### Table of density and mean nearest-neighbour distance for crystals that contain phosphorus

The table holds calculated density and mean nearest-neighbour distance. It covers 16 crystals that contain phosphorus. The calculations used PBEsol in Quantum ESPRESSO.

| crystal | structure | density (g/cm³) | mean nearest-neighbour distance (Å) |
|---|---|---|---|
| Al2BP3 | C222 | 2.5 | 2.138 |
| MgSnP2 | R3m | 3.4 | 2.482 |
| Cs2Ca2AsP | P4mm | 3.6 | 3.134 |
| Al3InP4 | Pm-3m | 3.9 | 2.581 |
| AlGa2InP4 | C2 | 3.9 | 2.383 |
| ZnSiAsP | P3m1 | 4.1 | 2.282 |
| Al2Ga2As3P | Amm2 | 4.2 | 2.411 |
| AlGaIn2As2P2 | Pm | 4.7 | 2.443 |
| GaIn3P4 | Cm | 4.7 | 2.449 |
| La4MgP4O | P-43m | 5.0 | 2.401 |
| In4SbAsP2 | P-4m2 | 5.3 | 2.607 |
| Ga4AsPN2 | Pm | 5.4 | 2.068 |
| In3BP2N2 | P-4m2 | 5.6 | 2.119 |
| InP | WC type | 5.8 | 2.764 |
| La4As3P | Pm-3m | 6.0 | 3.040 |
| Hg3P2 | P4_2/nmc | 9.2 | 2.501 |

The density ranges from 2.5 g/cm³ for Al2BP3 to 9.2 g/cm³ for Hg3P2. Sorting by mean nearest-neighbour distance gives no clear order in the density. Compare MgSnP2 and Hg3P2. Mean nearest-neighbour distance: 2.482 Å and 2.501 Å. Density: 3.4 g/cm³ and 9.2 g/cm³. Similar mean nearest-neighbour distance, different density.